Calculated with PBEsol in GPAW, the mean nearest-neighbour distance, density of states near the Fermi level and net spin moment per atom of 8 films that contain antimony are collected in the table below.

\begin{tabular}{lrrrrr}
\hline
crystal & crystal structure & film & mean nearest-neighbour distance (Å) & DOS within 0.2 eV of the Fermi level (states/eV per atom) & net moment per atom (μB) \\
\hline
Mn2Sb(100) & P4/nmm & 5.8 Å & 2.50 & 1.104 & 1.78 \\
Mn3Sb2As(10-10) & – & 10 Å, As at the surface & 2.60 & 0.624 & 1.53 \\
MnSb(10-10) & – & 10 Å, Sb at the surface & 2.66 & 0.680 & 1.53 \\
RbMnSb(100) & P4/nmm & 9.2 Å & 2.90 & 0.797 & 1.30 \\
MnNi2Sb(110) & Heusler & 8.4 Å & 2.50 & 0.636 & 1.01 \\
CrPtSb2(10-10) & P-3m1 & 7.1 Å & 2.68 & 0.484 & 0.80 \\
TiFeSb(110) & half-Heusler & 8.3 Å & 2.42 & 0.821 & 0.31 \\
LuTi2Ge2Sb(100) & – & 7 Å, Lu at the surface & 2.66 & 0.842 & 0.13 \\
\hline
\end{tabular}

In these data, mean nearest-neighbour distance and net spin moment per atom do not appear to be related in any clear way. A mean net spin moment per atom of 1.43 μB is found for the 5 crystals that contain manganese, against 0.41 μB for the others. Of all entries, Mn2Sb(100) has the largest net spin moment per atom, at 1.78 μB, and LuTi2Ge2Sb(100) the smallest, at 0.13 μB.